### Crystals of space group C2: densities of states near the Fermi level

The table lists the densities of states near the Fermi level of 11 crystals of space group C2, calculated with PBEsol in GPAW 26.7.0. All structures were first relaxed with PBE, a method other than the one used here. The calculations do not provide the mean atomic mass. It is obtained from the formula of each crystal.

```
crystal     mean atomic mass (u)  DOS within 0.2 eV of the Fermi level (states/eV per atom)
HfTaSi2Ge2                    93                                                       0.28
Ta3Si5Ge                      84                                                       0.37
In3Cu7                        79                                                       0.26
HfNbSi2Ge2                    79                                                       0.28
ZrHfSi2Ge2                    79                                                       0.32
HfTiSi2Ge2                    71                                                       0.35
HfTiSi3Ge                     64                                                       0.35
TiMoSi2Ge2                    58                                                       0.46
TiNbSi2Ge2                    57                                                       0.29
TiVSi3Ge                      43                                                       0.35
AuB3O6                        33                                                       0.16
```

Across the table, the density of states near the Fermi level spans from 0.16 states/eV per atom for AuB3O6 up to 0.46 states/eV per atom for TiMoSi2Ge2. For these crystals, knowing the density of states near the Fermi level says little about the mean atomic mass. Averaged over the 5 crystals that contain titanium, the density of states near the Fermi level is 0.36 states/eV per atom, against 0.28 states/eV per atom for the rest.

The calculations say nothing about whether each of these crystals can be made. Several exist only on paper.